# A table of minimum direct gaps for crystals of space group R3

Below are the minimum direct gaps of 12 crystals of space group R3, obtained from LDA calculations in VASP 6.6.1. Structural relaxation preceded these calculations and used PBE. Unlike the other columns, the mean atomic mass comes from the formula, not from the calculations.

```
crystal,mean atomic mass (u),minimum direct gap (eV)
Na3TaH6O7,22,4.5
Al3GaO6,25,4.6
Al3GaS6,34,1.9
AlGa5N6,38,2.1
Na2TaNbO6,42,4.2
Li2TaNbS6,48,0.9
LuY3O6,54,4.3
LiTa2AgO6,57,2.3
TaNbAg2O6,59,2.1
Al3GaSe6,62,0.4
AlGa5As6,69,0.2
Li2TaNbSe6,76,0.4
```

Ordered by minimum direct gap, the crystals fall roughly into the reverse order of mean atomic mass. Compared with Al3GaS6, LuY3O6 has a larger minimum direct gap (4.3 eV against 1.9 eV) but a higher mean atomic mass (54 u against 34 u), contrary to the trend. Among these crystals, the minimum direct gap is largest for Al3GaO6 (4.6 eV) and smallest for AlGa5As6 (0.2 eV).

Whether every crystal listed here can actually be made is not settled by such calculations, and some are known only on paper.